The band gap and formation energy given here for 10 crystals of space group P-3m1 that contain tellurium are results of PBE calculations carried out with Quantum ESPRESSO. Mean atomic masses are taken from the chemical formula and are not results of the calculations.

```
crystal     band gap (eV)  mean atomic mass (u)  formation energy (eV/atom)
MnCdTe2             0.000                105.64                       -0.16
SbAs2Te2S           0.000                 93.14                        0.15
NaLiCu2Te2          0.789                 68.70                       -0.49
CrNiTe2             0.000                 91.47                       -0.07
LiCu2AgTe2          0.000                 82.85                       -0.18
Ge2PbTe3            0.498                122.54                       -0.17
MgMnTe2             0.207                 83.61                       -0.48
MnCoTe2             0.000                 92.27                       -0.02
RbLiCu2Te2          0.680                 79.12                       -0.54
KLiCu2Te2           0.729                 71.39                       -0.55
```

- In the series NaLiCu2Te2 0.789 eV, KLiCu2Te2 0.729 eV, RbLiCu2Te2 0.680 eV, one element moves down its group at each step, and the band gap falls each time.
- Crystals with a larger band gap tend to have a lower formation energy.
- NaLiCu2Te2 does not follow this tendency. Compared with RbLiCu2Te2, it has the larger band gap (0.789 eV against 0.680 eV), but the higher formation energy (-0.49 eV/atom against -0.54 eV/atom).
- The 4 crystals that contain copper have a mean band gap of 0.549 eV, the others one of 0.117 eV.